We look at 8 crystals of space group P4/mmm. The table gives their net spin moments per atom. The values were calculated in SIESTA with PBEsol. The mean atomic mass does not come from the calculations. It is found from the formula alone.

| crystal | net moment per atom (μB) | mean atomic mass (u) |
|---|---|---|
| Mn4Co3Pt | 2.11 | 73.95 |
| Co5NiRu2 | 0.79 | 69.44 |
| HfCrCN | 0.55 | 64.13 |
| FeCo7 | 1.72 | 58.55 |
| Y2NiSnO6 | 0.05 | 45.12 |
| Al2CoNi | 0.04 | 42.90 |
| ZrCrCN | 0.54 | 42.31 |
| TiCrCN | 0.37 | 31.47 |

Crystals with a larger net spin moment per atom mostly have a higher mean atomic mass as well. Compare ZrCrCN and Y2NiSnO6. The net spin moment per atom is larger for ZrCrCN, 0.54 μB against 0.05 μB. Still, the mean atomic mass of ZrCrCN is lower, 42.31 u against 45.12 u. Another exception is TiCrCN compared with Al2CoNi. Its net spin moment per atom is larger: 0.37 μB, while Al2CoNi has 0.04 μB. Still, its mean atomic mass of 31.47 u is lower than the 42.90 u of Al2CoNi. HfCrCN and ZrCrCN have nearly the same net spin moment per atom, 0.55 μB and 0.54 μB. Their mean atomic mass differs clearly: 64.13 u against 42.31 u.